On the minimum optical phonon frequency, band gap and maximum zone-centre phonon frequency without LO shift of crystals of space group P-42_1m

The table below lists the minimum optical phonon frequency, band gap and maximum zone-centre phonon frequency without LO shift of 6 crystals of space group P-42_1m, as calculated with PBEsol in the unnamed code.

| crystal | min. optical phonon at Γ (cm⁻¹) | band gap (eV) | max. phonon at Γ, no LO shift (cm⁻¹) |
|---|---|---|---|
| GeSnO4 | 117.7 | 0.98 | 781.16 |
| BaSe3 | 59.2 | 0.94 | 242.05 |
| MgTe3 | 29.8 | 0.44 | 234.60 |
| MgTaNbO6 | -51.7 | 2.45 | 866.85 |
| GeSnSe4 | -74.9 | 0.00 | 209.27 |
| GeSnS4 | -129.6 | 0.00 | 370.23 |

- The table showed a tendency for the maximum zone-centre phonon frequency without LO shift to be higher in crystals where the band gap was larger.
- One exception was MgTe3, whose band gap of 0.44 eV was larger than the 0.00 eV of GeSnS4, while its maximum zone-centre phonon frequency without LO shift, 234.60 cm⁻¹, was lower than that of GeSnS4, 370.23 cm⁻¹.
- Splitting the table gave a mean band gap of 0.33 eV for the 3 crystals that contain germanium and of 1.28 eV for the others.

In the table of phonon frequencies, a negative value stood for an imaginary frequency, which meant that the structure was not stable in this form.